For each of 8 films with (11-20) faces, ionisation energy, electron affinity and band gap are given. These were obtained with LDA, run in VASP. The crystal structures had been relaxed with a different method, PBEsol, before these calculations.

```
crystal           crystal structure             film  ionisation energy (eV)  electron affinity (eV)  band gap (eV)
AlGaInAs3(11-20)               P3m1            6.2 Å                    5.31                     5.0            0.3
GeSnTeS(11-20)                  R3m            8.2 Å                    4.91                     4.3            0.6
Si(11-20)                  P6_3/mmc  3.8 Å, H-capped                    5.78                     2.9            2.9
CuH(11-20)                 wurtzite            4.2 Å                    4.92                     4.1            0.8
Ge(11-20)                  P6_3/mmc  8.0 Å, H-capped                    4.77                     3.4            1.3
InBP2(11-20)                    R3m            5.4 Å                    4.51                     4.3            0.2
GaSb(11-20)                wurtzite            6.5 Å                    5.12                     4.7            0.4
Zn2SeS(11-20)                  P3m1            7.8 Å                    6.20                     3.9            2.3
```

The largest band gap is found for Si(11-20) (2.9 eV), the smallest for InBP2(11-20) (0.2 eV). A tendency is seen: as the electron affinity rises, the band gap mostly falls. The trend is not followed by GaSb(11-20) and InBP2(11-20). The electron affinity of GaSb(11-20) is larger (4.7 eV, against 4.3 eV for InBP2(11-20)), while the band gap of GaSb(11-20), at 0.4 eV, is larger than the 0.2 eV of InBP2(11-20).